For 8 crystals of four elements we calculated the volume per atom, elastic constant C12 and maximum zone-centre phonon frequency without LO shift with MACE-MPA-0 in MACE, and the table collects those values.

```
crystal              volume per atom (Å³)  C12 (GPa)  max. phonon at Γ, no LO shift (cm⁻¹)
TiHgB2O6 (R-3)                       10.9     102.26                               1146.03
YTiSO6 (P312)                        11.3     101.25                                667.02
ZnCdNi4O8 (F-43m)                    10.8     172.48                                607.81
Ba2CrReO6 (Fm-3m)                    13.5      84.03                                605.56
Mg4PbAs2P2 (P4/mmm)                  24.5      36.92                                409.82
MnAlCdCu (P4mm)                      15.0      57.10                                270.37
Ti2GaCuSe6 (R3)                      21.1      20.18                                214.57
Y3ScNi4Sb4 (P-43m)                   21.0      55.70                                208.92
```

Among these crystals, ZnCdNi4O8 has the highest elastic constant C12, 172.48 GPa, while Ti2GaCuSe6 has the lowest, 20.18 GPa. There's a tendency here in the other direction. Where the elastic constant C12 is higher, the volume per atom is usually smaller. If you compare Mg4PbAs2P2 with Ti2GaCuSe6, it goes against the trend. Mg4PbAs2P2 has the higher elastic constant C12 (36.92 GPa against 20.18 GPa), and still its volume per atom (24.5 Å³) is larger than that of Ti2GaCuSe6 (21.1 Å³). Averaged over the 4 crystals that contain oxygen, the elastic constant C12 is 115.00 GPa, while the others come to 42.48 GPa.